## Change in volume per atom and distance to the site's neighbours of platinum-doped crystals

We calculated change in volume per atom and distance to the site's neighbours for 18 platinum-doped crystals with PET-OMat-S. UPET was used for all runs. The results are listed below.

\begin{tabular}{lrrrr}
\hline
crystal & crystal structure & defect & change in volume (\%) & mean distance to neighbours (Å) \\
\hline
Cu3Au & Cu3Au type & Pt-doped, cell of 32 atoms & -0.519 & 2.640 \\
Zr2CuAgSi4 & P-4m2 & Pt-doped, cell of 32 atoms & -0.511 & 2.578 \\
NaPd3 & I4/mmm & Pt-doped, cell of 32 atoms & -0.063 & 2.834 \\
CrIr3 & Cu3Au type & Pt-doped, cell of 32 atoms & 0.179 & 2.720 \\
RhMo & R-3m & Pt-doped, −1\% biaxial strain in the (0001) plane, cell of 32 atoms & 0.206 & 2.746 \\
ZrIr2MoSi2 & Pmn2\_1 & Pt-doped, cell of 24 atoms & 0.248 & 2.488 \\
LaPd2As2 & I4/mmm & Pt-doped, cell of 25 atoms & 0.284 & 2.550 \\
TiOs & CsCl type & Pt-doped, cell of 32 atoms & 0.332 & 2.719 \\
CoPdIr2Si8 & Cmmm & Pt-doped, cell of 24 atoms & 0.396 & 2.512 \\
LiRh2As & Heusler & Pt-doped, cell of 32 atoms & 0.865 & 2.606 \\
LaNi5 & P6/mmm & Pt-doped, cell of 36 atoms & 1.171 & 2.555 \\
CaNi4Si2Pb & P-6m2 & Pt-doped, cell of 32 atoms & 1.453 & 2.592 \\
WSi2 & P6\_222 & Pt-doped, cell of 27 atoms & 1.629 & 2.661 \\
SiC & zinc blende & Pt-doped, cell of 32 atoms & 1.715 & 2.045 \\
CuSbS2 & Pnma & Pt-doped, cell of 32 atoms & 2.031 & 2.499 \\
TiNiSi & half-Heusler & Pt-doped, cell of 24 atoms & 2.413 & 2.504 \\
LiZn3SbO6 & R-3c & Pt-doped, cell of 44 atoms & 2.553 & 2.392 \\
NiSi2 & fluorite & Pt-doped, cell of 24 atoms & 2.858 & 2.469 \\
\hline
\end{tabular}

- For Pt-doped NaPd3 the distance to the site's neighbours is 2.834 Å, the largest value here. For Pt-doped SiC it is 2.045 Å, the smallest value.
- A larger distance to the site's neighbours tends to go with a smaller change in volume per atom. This is a tendency, not a strict rule.
- Compare Pt-doped WSi2 with Pt-doped ZrIr2MoSi2. The distance to the site's neighbours is 2.661 Å for Pt-doped WSi2 and 2.488 Å for Pt-doped ZrIr2MoSi2. The change in volume per atom is 1.629 % for Pt-doped WSi2 and 0.248 % for Pt-doped ZrIr2MoSi2, so Pt-doped WSi2 has the larger change in volume per atom despite its larger distance to the site's neighbours.